## Crystals with the zinc-blende structure compared by density, lattice parameter a and band gap

Here are 10 crystals with the zinc-blende structure, each with its density, lattice parameter a and band gap. None of these numbers is measured. They come from r2SCAN+rVV10 calculations that I ran in VASP 6.6.1.

| crystal | density (g/cm³) | a (Å) | band gap (eV) |
|---|---|---|---|
| HS | 2.61 | 4.38 | 0.0 |
| ZnO | 5.74 | 4.55 | 1.1 |
| ZrC | 5.23 | 5.08 | 0.7 |
| ZnS | 4.18 | 5.37 | 2.7 |
| ZnSe | 5.33 | 5.65 | 1.9 |
| SiSn | 4.49 | 6.01 | 0.8 |
| ZnTe | 5.68 | 6.09 | 1.8 |
| GePb | 7.39 | 6.31 | 0.0 |
| MgTe | 3.78 | 6.44 | 3.1 |
| SnSe | 4.40 | 6.68 | 0.0 |

The band gap goes up and down as one element moves down its group: ZnO 1.1 eV, ZnS 2.7 eV, ZnSe 1.9 eV, ZnTe 1.8 eV. I looked for a link between the band gap and the density in these crystals and did not find a clear one. The 4 crystals that contain zinc have a mean band gap of 1.9 eV, the others one of 0.8 eV.